## Calculated distance to the site's neighbours and substitution energy, point defects in crystals that contain niobium

For 10 point defects in crystals that contain niobium, the distance to the site's neighbours and substitution energy were calculated with PBE in Quantum ESPRESSO 7.5 and collected in the table below.

| crystal | crystal structure | defect | mean distance to neighbours (Å) | substitution energy (eV) |
|---|---|---|---|---|
| NbNiSi | half-Heusler | Zr-doped, cell of 24 atoms | 2.506 | −1.40 |
| TaNb2CN2 | P3m1 | Cl-doped, cell of 24 atoms | 2.376 | 1.10 |
| Nb3Au | Pm-3n | Cu-doped, cell of 32 atoms | 2.857 | 0.62 |
| Li2TaNbO6 | R3 | Sn-doped, cell of 40 atoms | 2.077 | 6.25 |
| Nb | bcc | Sc-doped, cell of 32 atoms | 2.929 | 0.58 |
| NbCo3 | P6_3/mmc | W-doped, cell of 24 atoms | 2.564 | 0.28 |
| NbFeO4 | Cmmm | N-doped, cell of 36 atoms | 1.957 | 3.94 |
| HfNbC2 | P-6m2 | P-doped, cell of 36 atoms | 2.463 | 0.47 |
| TaNbO5 | Pm | W-doped, cell of 28 atoms | 1.960 | 2.31 |
| TaNbC2 | R-3m | Mo-doped, cell of 28 atoms | 2.252 | 1.39 |

Sn-doped Li2TaNbO6 came out with the highest substitution energy (6.25 eV), while Zr-doped NbNiSi had the lowest (−1.40 eV). In most pairs of crystals, the one with the larger distance to the site's neighbours had the lower substitution energy. Sc-doped Nb and Zr-doped NbNiSi did not fit this. The distance to the site's neighbours of Sc-doped Nb was larger (2.929 Å against 2.506 Å), but its substitution energy, 0.58 eV, was higher than the −1.40 eV of Zr-doped NbNiSi. Each defect was neutral, and its energy was referenced to the pure elements with which atoms were exchanged.